## Table of band gaps: crystals of three elements

For 11 crystals of three elements, VASP calculations at the G0W0@HSE06 level give the band gaps shown below. Structural relaxation used a different method, r2SCAN. The mean atomic mass is not a calculated result. It follows from the formula.

| crystal | structure | mean atomic mass (u) | band gap (eV) |
|---|---|---|---|
| Mg4SiGe | P4/mmm | 33 | 0.5 |
| MgMoN2 | P6_3/mmc | 37 | 1.4 |
| Li9SbAs2 | Immm | 28 | 1.7 |
| ZnCd3Te4 | P3m1 | 114 | 1.9 |
| AgGaS2 | R-3m | 60 | 2.0 |
| InAgS2 | R-3m | 72 | 2.3 |
| ScGaN2 | R-3m | 36 | 2.7 |
| LiGaO2 | R3m | 27 | 3.6 |
| TiZnO3 | R-3 | 32 | 5.4 |
| LaTaO4 | C2/c | 64 | 6.2 |
| SrWO4 | I4_1/a | 56 | 7.1 |

Here band gap says little about mean atomic mass.